**Results for crystals that contain sulfur: minimum direct gaps**

The calculations used PBE as implemented in CP2K 2026.2. They were carried out for 9 crystals that contain sulfur. The table gives the resulting minimum direct gaps. The mean atomic mass depends only on the formula. It is not an output of the calculations.

| crystal | structure | minimum direct gap (eV) | mean atomic mass (u) |
|---|---|---|---|
| MgCd5S6 | Cm | 1.4 | 65 |
| Pb2SeS | P2_1/m | 0.3 | 131 |
| SnS | Pnma | 1.1 | 75 |
| Mg3PbS4 | R3m | 1.7 | 51 |
| RbAu3S2 | C2/m | 1.4 | 123 |
| La2S2O | Pnma | 2.1 | 72 |
| ZrTiS4 | P2_1 | 0.7 | 45 |
| CdZnS2 | P6_3mc | 1.3 | 60 |
| Zr3HfS8 | P-42m | 0.9 | 59 |

No crystal in the table exceeds the minimum direct gap of La2S2O, which is 2.1 eV. None falls below that of Pb2SeS, which is 0.3 eV. The minimum direct gap and the mean atomic mass show no clear relation in this table.